This table contains ionisation energy, minimum direct gap and electron affinity of 15 films with (11-20) faces. The values come from PW91 calculations run in GPAW 26.7.0. The geometries were taken from a previous relaxation with PBEsol.

| crystal | crystal structure | film | ionisation energy (eV) | minimum direct gap (eV) | electron affinity (eV) |
|---|---|---|---|---|---|
| MgZnNF(11-20) | P-6m2 | 3.5 Å | 5.2 | 2.678 | 2.762 |
| GeTe(11-20) | R3m | 8.3 Å | 4.6 | 0.724 | 4.068 |
| ZnCdHgSe3(11-20) | P3m1 | 6.3 Å | 5.6 | 1.299 | 4.264 |
| InAlSb2(11-20) | R3m | 9.0 Å | 4.8 | 1.067 | 3.996 |
| Si2GeC(11-20) | R3m | 3.5 Å | 4.9 | 1.055 | 4.069 |
| ScGaN2(11-20) | P3m1 | 5.0 Å | 4.5 | 1.642 | 2.948 |
| LiTaO3(11-20) | R3c | 10.3 Å | 6.8 | 3.327 | 3.495 |
| Ga2PN(11-20) | P3m1 | 3.5 Å | 5.5 | 2.316 | 3.196 |
| TiSiC2(11-20) | P3m1 | 8.1 Å | 4.4 | 1.046 | 3.373 |
| MgTiNi2Bi2(11-20) | R3m | 4.3 Å | 4.2 | 0.363 | 3.868 |
| ZnCdSe2(11-20) | P3m1 | 8.3 Å | 5.9 | 1.790 | 4.072 |
| Al2AsP(11-20) | R3m | 17.8 Å | 5.4 | 1.447 | 4.363 |
| CdS(11-20) | wurtzite | 10.3 Å | 6.1 | 1.763 | 4.335 |
| AlGaInSb3(11-20) | P3m1 | 8.9 Å | 4.7 | 1.090 | 3.974 |
| BeO(11-20) | wurtzite | 8.1 Å | 7.4 | 5.968 | 1.410 |

Of all entries, BeO(11-20) shows the highest ionisation energy (7.4 eV) and MgTiNi2Bi2(11-20) the lowest (4.2 eV). Where the minimum direct gap is larger, the ionisation energy is usually higher too. ScGaN2(11-20) and Si2GeC(11-20) do not follow this tendency. ScGaN2(11-20) has the larger minimum direct gap (1.642 eV against 1.055 eV), but its ionisation energy is lower (4.5 eV against 4.9 eV).